Minimum direct gaps for crystals of three elements

Listed: 7 crystals of three elements, with their minimum direct gaps from PBE0 calculations in VASP. The crystal structures were relaxed beforehand with PBE+D3(BJ). Mean atomic mass: taken from the formula, not from the calculations.

\begin{tabular}{lrrr}
\hline
crystal & structure & minimum direct gap (eV) & mean atomic mass (u) \\
\hline
GaIn3Se4 & P3m1 & 1.8 & 91.26 \\
Al2PN & R3m & 0.9 & 24.74 \\
HfSn3Se8 & P-3m1 & 1.5 & 97.20 \\
TaBiC2 & R3m & 2.4 & 103.49 \\
NiPS3 & C2/m & 3.7 & 37.17 \\
ZrSnCl8 & P2 & 4.4 & 49.35 \\
HfSeS & P3m1 & 3.1 & 96.51 \\
\hline
\end{tabular}

The minimum direct gap is largest for ZrSnCl8 (4.4 eV) and smallest for Al2PN (0.9 eV). There is no clear relation between the minimum direct gap and the mean atomic mass of these crystals.